The table below holds the density and volume per atom of 19 crystals of three elements, obtained from LDA calculations performed in SIESTA. The column of mean atomic mass is derived from the formula alone.

```
crystal   structure  mean atomic mass (u)  density (g/cm³)  volume per atom (Å³)
Sr2SO        P4/mmm                 55.82              4.3                 21.75
B2SbN3         Fmm2                 30.90              4.7                 10.93
In2SbP        P-4m2                 95.59              5.4                 29.21
In4Se3S       P-6m2                 91.03              5.5                 27.36
CrWO6          P4cc                 41.48              5.8                 11.82
MgZnTe2        R-3m                 86.22              5.9                 24.23
GaSbN2         P3m1                 54.87              6.0                 15.19
TiTaAl4        Amm2                 56.12              6.1                 15.23
AlIn2N3       I-4m2                 49.77              6.2                 13.40
LiNi2Si     Heusler                 38.10              6.3                  9.98
ZrMoSe4       P-6m2                 83.84              6.4                 21.71
NbW3S8        P-6m2                 75.08              7.3                 17.13
Al2CoRh      P4/mmm                 53.95              7.5                 11.99
WMoSe4           Pm                 99.28              8.2                 20.22
Sc2ZnIr     Heusler                 86.88              8.9                 16.18
ZnHgO2          R3m                 74.49              9.1                 13.56
Ni3Pb2S2       R-3m                 93.51              9.3                 16.73
WTeSe        P6_3mc                130.14              9.9                 21.83
Hf3TiC4        Cmmm                 78.92             11.4                 11.46
```

In most cases, the mean atomic mass is higher where the volume per atom is larger. Compared with Sc2ZnIr, Sr2SO has a larger volume per atom, 21.75 Å³ against 16.18 Å³, and nevertheless a lower mean atomic mass, 55.82 u against 86.88 u. The mean volume per atom is 23.32 Å³ among the 3 crystals that contain indium and 16.25 Å³ among the others.